Formation energy, volume per atom and band gap of crystals that contain nitrogen: calculated values

Below are the formation energy, volume per atom and band gap of 13 crystals that contain nitrogen, all calculated with LDA using CP2K.

| crystal | structure | formation energy (eV/atom) | volume per atom (Å³) | band gap (eV) |
|---|---|---|---|---|
| Al4In2Sb5N | P3m1 | -0.047 | 26.836 | 0.0 |
| Zr4N3 | R3m | -1.937 | 13.228 | 0.0 |
| Y2Sc5AlN8 | C222 | -2.114 | 11.441 | 0.0 |
| GaBiN2 | P-4m2 | 0.221 | 15.364 | 0.0 |
| YN | rock salt | -2.165 | 13.967 | 0.0 |
| Si3C3N8 | Pm | -0.374 | 8.080 | 2.3 |
| ZnGeN2 | P-6m2 | 0.406 | 12.298 | 0.0 |
| SnN3 | R-3m | 0.440 | 10.619 | 0.0 |
| AlP2N3 | C2/m | -0.476 | 11.699 | 0.0 |
| Al2PN | P3m1 | -0.859 | 14.583 | 0.0 |
| AlGa5N6 | P31m | -0.969 | 11.042 | 2.4 |
| GaBPN | P3m1 | -0.473 | 12.856 | 0.0 |
| B2SbN3 | P6_3/mcm | -0.542 | 10.553 | 0.1 |

At the top of the volume per atom range is Al4In2Sb5N with 26.836 Å³, and at the bottom is Si3C3N8 with 8.080 Å³. Crystals with a larger band gap mostly have a smaller volume per atom. Against this trend, AlGa5N6 has a volume per atom of 11.042 Å³, which is larger than the 10.553 Å³ of B2SbN3, although its band gap of 2.4 eV is larger than the 0.1 eV of B2SbN3.

The LDA band gaps given here are likely smaller than measured ones, which is the usual pattern.